## Volume per atom, density and band gap of selected crystals of two elements

The volume per atom, density and band gap of 15 crystals of two elements were determined by r2SCAN calculations in VASP 6.6.1 and are presented below. The mean atomic mass is fixed by the chemical formula and therefore does not depend on the calculations.

| crystal | structure | mean atomic mass (u) | volume per atom (Å³) | density (g/cm³) | band gap (eV) |
|---|---|---|---|---|---|
| BiTe | zinc blende | 168.29 | 46.8 | 5.97 | 0.00 |
| PtSe | WC type | 137.03 | 18.8 | 12.10 | 0.00 |
| CdI2 | P-3m1 | 122.07 | 38.6 | 5.25 | 2.77 |
| AgI | zinc blende | 117.39 | 35.4 | 5.50 | 1.79 |
| CsBr | zinc blende | 106.41 | 68.5 | 2.58 | 4.55 |
| GdN | I4mm | 85.63 | 15.4 | 9.25 | 0.00 |
| Ag3O | P-31m | 84.90 | 15.3 | 9.24 | 0.00 |
| Zr3S | P6_322 | 76.43 | 21.8 | 5.82 | 0.00 |
| AgCl | P6_3/mmc | 71.66 | 25.3 | 4.71 | 1.77 |
| SiGe3 | P-4m2 | 61.49 | 22.0 | 4.63 | 0.55 |
| TiCo | zinc blende | 53.40 | 18.3 | 4.85 | 0.00 |
| GaP | R-3m | 50.35 | 20.4 | 4.11 | 1.12 |
| SnO2 | R-3m | 50.24 | 13.0 | 6.41 | 2.73 |
| LiBr | rock salt | 43.42 | 20.3 | 3.55 | 5.97 |
| CaCl2 | fluorite | 36.99 | 25.1 | 2.45 | 5.39 |

The density generally runs counter to the band gap, being lower in crystals whose band gap is larger. A counterexample is given by SnO2 and TiCo. With a band gap of 2.73 eV, SnO2 exceeds TiCo (0.00 eV) in this respect, but its density, 6.41 g/cm³, is higher than the 4.85 g/cm³ found for TiCo. Similarly, CdI2 and GaP depart from the trend: although the band gap of CdI2 is larger (2.77 eV compared with 1.12 eV), its density is higher (5.25 g/cm³ versus 4.11 g/cm³).